**Table of outward shift of the neighbours and maximum shift of a host atom for point defects in crystals that contain aluminium**

For 9 point defects in crystals that contain aluminium, we calculated the outward shift of the neighbours and maximum shift of a host atom with SevenNet-0+D3(BJ), using SevenNet. The results are collected in the table.

| crystal | crystal structure | defect | mean outward shift of neighbours (Å) | max. shift of a host atom (Å) |
|---|---|---|---|---|
| La2CrAlO6 | R-3 | La-on-Al antisite, cell of 40 atoms | 0.28 | 0.424 |
| AlGaO3 | R32 | Al vacancy, cell of 39 atoms | 0.16 | 0.198 |
| Al4C3 | R-3m | Al vacancy (1-fold site), cell of 48 atoms | 0.15 | 0.196 |
| Al2Ga4InP7 | R3m | Ga-on-P antisite (site 4 of 7), cell of 42 atoms | 0.10 | 0.161 |
| ScAl5N6 | R3 | N vacancy (site 2 of 4), cell of 23 atoms | -0.01 | 0.113 |
| AlN | wurtzite | N vacancy, cell of 35 atoms | -0.04 | 0.043 |
| AlGa3S6 | Cm | Ga vacancy (site 3 of 3), cell of 29 atoms | -0.11 | 0.813 |
| AlGa2N3 | Imm2 | N vacancy (next to 1 Al and 3 Ga), cell of 29 atoms | -0.12 | 0.180 |
| Al2PN | R3m | N-on-P antisite, cell of 28 atoms | -0.33 | 0.419 |

No clear connection between the maximum shift of a host atom and the outward shift of the neighbours can be seen in this table.